The Young's modulus and Poisson's ratio of 11 crystals of three elements are given in the table below. None of these values is measured: each was calculated with Stillinger-Weber in LAMMPS.

| crystal | structure | Young's modulus (GPa) | Poisson's ratio |
|---|---|---|---|
| Cd6TeSe5 | Cm | 72 | 0.2647 |
| Hg6SeS5 | P3m1 | 62 | 0.3415 |
| Hg4Te3Se | P3m1 | 41 | 0.3459 |
| Zn3HgSe4 | Cm | 72 | 0.3209 |
| Hg2SeS | Pmc2_1 | 57 | 0.3396 |
| Zn3Hg2Se5 | Imm2 | 62 | 0.3265 |
| ZnHg2S3 | Imm2 | 57 | 0.3653 |
| HgCdTe2 | P3m1 | 45 | 0.3224 |
| CdHgS2 | P6_3mc | 83 | 0.2857 |
| CdHg2S3 | Cmc2_1 | 77 | 0.3061 |
| CdHg4S5 | I-4m2 | 72 | 0.3209 |

Broadly speaking, the Poisson's ratio falls as the Young's modulus rises, though there are some exceptions. Hg6SeS5 and HgCdTe2 are a case where the tendency fails, since Hg6SeS5 has the higher Young's modulus (62 GPa compared with 45 GPa) but a Poisson's ratio that is higher (0.3415 compared with 0.3224). CdHgS2 comes out with the highest Young's modulus in the table, 83 GPa, whilst Hg4Te3Se has the lowest Young's modulus, 41 GPa. The 3 crystals that contain tellurium have a mean Young's modulus of 53 GPa, whereas the others have a mean of 68 GPa.